Calculated mean nearest-neighbour distance and density for crystals that contain tantalum

For this comparison I took 18 crystals that contain tantalum and calculated their mean nearest-neighbour distance and density with rSCAN, using VASP. The mean atomic mass is not a result of the calculations. I read it off the formula.

| crystal | mean atomic mass (u) | mean nearest-neighbour distance (Å) | density (g/cm³) |
|---|---|---|---|
| TaW2 (I4/mmm) | 183 | 2.746 | 18.553 |
| Ta6AlSb (Pm-3) | 154 | 2.671 | 14.292 |
| Ta5Si3 (I4/mcm) | 124 | 2.559 | 12.976 |
| Ta2As3 (C2/m) | 117 | 2.569 | 10.146 |
| Ta2NbGe3 (P-3m1) | 112 | 2.614 | 10.371 |
| TiTaMo6 (P4/mmm) | 101 | 2.738 | 10.533 |
| TaGa3 (Cu3Au type) | 98 | 2.817 | 10.246 |
| Ta2CN (P-3m1) | 97 | 2.193 | 14.838 |
| TiTa3P4 (Pm-3m) | 89 | 2.513 | 9.345 |
| Ta4NbN5 (P-6m2) | 89 | 2.224 | 13.593 |
| TaMnAlCo (F-43m) | 80 | 2.552 | 10.435 |
| TaNb3P4 (Pmmm) | 73 | 2.505 | 7.504 |
| TiTaC2 (R-3m) | 63 | 2.194 | 9.873 |
| MgTa2O6 (C2/m) | 54 | 1.882 | 7.230 |
| KLiTa2O6 (Cmmm) | 50 | 2.117 | 6.774 |
| NaLiTa2O6 (Cmmm) | 49 | 2.067 | 6.985 |
| Ta3Si5C8 (P-4) | 49 | 1.928 | 6.893 |
| Li5TaO5 (C2/m) | 27 | 1.956 | 4.617 |

- The mean nearest-neighbour distance and the mean atomic mass largely move in step: the larger the one, the higher the other, as a rule.
- The rule does not hold for TaGa3 compared with Ta5Si3. Its mean nearest-neighbour distance is larger (2.817 Å versus 2.559 Å), but its mean atomic mass is lower (98 u versus 124 u).
- A second exception involves TaMnAlCo and Ta2CN: TaMnAlCo has the larger mean nearest-neighbour distance (2.552 Å against 2.193 Å), yet its mean atomic mass of 80 u is lower than the 97 u of Ta2CN.
- The mean nearest-neighbour distances range from 1.882 Å for MgTa2O6 up to 2.817 Å for TaGa3.
- For TaW2 and TiTaMo6, the mean nearest-neighbour distances of 2.746 Å and 2.738 Å are practically the same, while the mean atomic masses of 183 u and 101 u differ clearly.